## A comparison of maximum zone-centre phonon frequency without LO shift and electronic permittivity among crystals of space group P6_3/mmc that contain oxygen

This screening covered 11 crystals of space group P6_3/mmc that contain oxygen. Their maximum zone-centre phonon frequency without LO shift and electronic permittivity were computed with PBEsol in VASP 6.6.1 and are collected in the table.

```
crystal	max. phonon at Γ, no LO shift (cm⁻¹)	electronic relative permittivity
AgBiO2	601.70	6.7
GaCuO2	748.86	5.9
Ba3BPO3	1185.49	5.3
LaCuO2	707.32	4.9
LaScO3	686.00	4.5
LaAlO3	889.90	4.1
CsYO2	505.77	4.0
LiScO2	921.50	3.8
NaYO2	585.43	3.7
LiLaO2	860.34	3.6
RbMgBO3	1129.86	3.1
```

No clear relation between electronic permittivity and maximum zone-centre phonon frequency without LO shift shows up in this table. At the two ends of the electronic permittivity range stand AgBiO2, at the top with 6.7, and RbMgBO3, at the bottom with 3.1.